# Crystals of space group Fmm2 and their calculated lattice parameter b and volume per atom

The table below lists the lattice parameter b and volume per atom of 6 crystals of space group Fmm2, all calculated with PBE in ABINIT.

| crystal | b (Å) | volume per atom (Å³) |
|---|---|---|
| Cs2Au2IBr5 | 11.893 | 38.75 |
| Cs2Au2Br5Cl | 11.801 | 36.79 |
| Cs2Au2Br5F | 11.808 | 35.71 |
| Li3PSe2S2 | 9.185 | 21.89 |
| TiTaNbAl9 | 8.615 | 15.95 |
| TiTaAl9W | 8.488 | 15.57 |

There is a general tendency for the volume per atom to be larger where the lattice parameter b is larger. Cs2Au2Br5F and Cs2Au2Br5Cl run against this tendency. Although the lattice parameter b of Cs2Au2Br5F is larger, 11.808 Å as against 11.801 Å, its volume per atom (35.71 Å³) is smaller than that of Cs2Au2Br5Cl (36.79 Å³). The mean volume per atom is 37.08 Å³ among the 3 crystals that contain bromine and 17.80 Å³ among those that do not.